**Films with (11-20) faces that contain phosphorus: mean nearest-neighbour distance, minimum direct gap, electron affinity and surface energy**

The mean nearest-neighbour distance, minimum direct gap, electron affinity and surface energy of 7 films with (11-20) faces that contain phosphorus are given in the table below. None of these values is measured: each was calculated with r2SCAN in the unnamed plane-wave code.

| crystal | crystal structure | film | mean nearest-neighbour distance (Å) | minimum direct gap (eV) | electron affinity (eV) | surface energy (J/m²) |
|---|---|---|---|---|---|---|
| In5Sb2P3(11-20) | R3m | 6.5 Å | 2.6253 | 0.83 | 4.417 | 0.546 |
| Cd2PCl(11-20) | R3m | 4.3 Å | 2.4661 | 2.73 | 3.588 | 0.222 |
| MgZn2P2(11-20) | P-3m1 | 5.9 Å | 2.4340 | 1.08 | 4.158 | 0.930 |
| Ga5As2P3(11-20) | R3m | 5.9 Å | 2.3575 | 0.83 | 4.869 | 0.862 |
| InHgPSe(11-20) | R3m | 6.3 Å | 2.5196 | 1.34 | 4.249 | 0.470 |
| In5AsP4(11-20) | R3m | 8.5 Å | 2.5402 | 1.52 | 3.871 | 0.664 |
| GaIn4P5(11-20) | R3m | 4.1 Å | 2.4283 | 2.33 | 3.549 | 0.575 |

The data suggest that the minimum direct gap tends to decrease as the electron affinity increases, even if not every crystal follows this. Cd2PCl(11-20) goes against this. Its electron affinity is larger than that of GaIn4P5(11-20) (3.588 eV against 3.549 eV), yet its minimum direct gap is larger (2.73 eV against 2.33 eV).